# Density and volume per atom across crystals of three elements

Here we turn to 18 crystals of three elements. Their density and volume per atom, as calculated with rev-vdW-DF2 in VASP, are listed in the table that follows. Only the mean atomic mass stands apart from the calculated values, because it is determined by the formula.

| crystal | structure | density (g/cm³) | volume per atom (Å³) | mean atomic mass (u) |
|---|---|---|---|---|
| WPI | P-6m2 | 9.29 | 20.355 | 113.90 |
| Hg4Se3S | P-1 | 8.34 | 26.658 | 133.92 |
| NiWO4 | Cmmm | 8.04 | 10.556 | 51.09 |
| WMo3Se8 | Pm | 7.26 | 21.020 | 91.95 |
| HgZnTe2 | C2/m | 6.92 | 31.249 | 130.29 |
| Hf2TeS3 | P3m1 | 6.83 | 23.535 | 96.79 |
| TiSnTe4 | P2/m | 6.28 | 29.850 | 112.83 |
| ZrTe2S | P2_1/m | 6.12 | 25.665 | 94.62 |
| GaInTe2 | I4/mcm | 6.10 | 29.925 | 109.94 |
| GaInTe2 | P4/ncc | 6.08 | 30.000 | 109.94 |
| Sn2Te3S | P3m1 | 6.02 | 29.970 | 108.71 |
| Cd3SO6 | P2_1/m | 5.85 | 13.205 | 46.53 |
| SiPbP2 | R3m | 4.70 | 26.238 | 74.31 |
| AlBAs2 | P3m1 | 4.45 | 17.513 | 46.91 |
| ZnIn2S4 | P6_3mc | 4.34 | 23.133 | 60.47 |
| W2NCl8 | P-1 | 4.14 | 24.280 | 60.48 |
| CaPbCl4 | P4/nmm | 4.09 | 26.342 | 64.85 |
| BeSnS2 | P4mm | 3.87 | 20.594 | 47.96 |

Of the crystals in the table, HgZnTe2 has the largest volume per atom, 31.249 Å³, and NiWO4 the smallest, 10.556 Å³. We can see a general tendency here: where the volume per atom is larger, the mean atomic mass is mostly higher as well. The tendency does not hold for CaPbCl4 and WPI. With a larger volume per atom (26.342 Å³ against 20.355 Å³), CaPbCl4 still has a lower mean atomic mass (64.85 u against 113.90 u).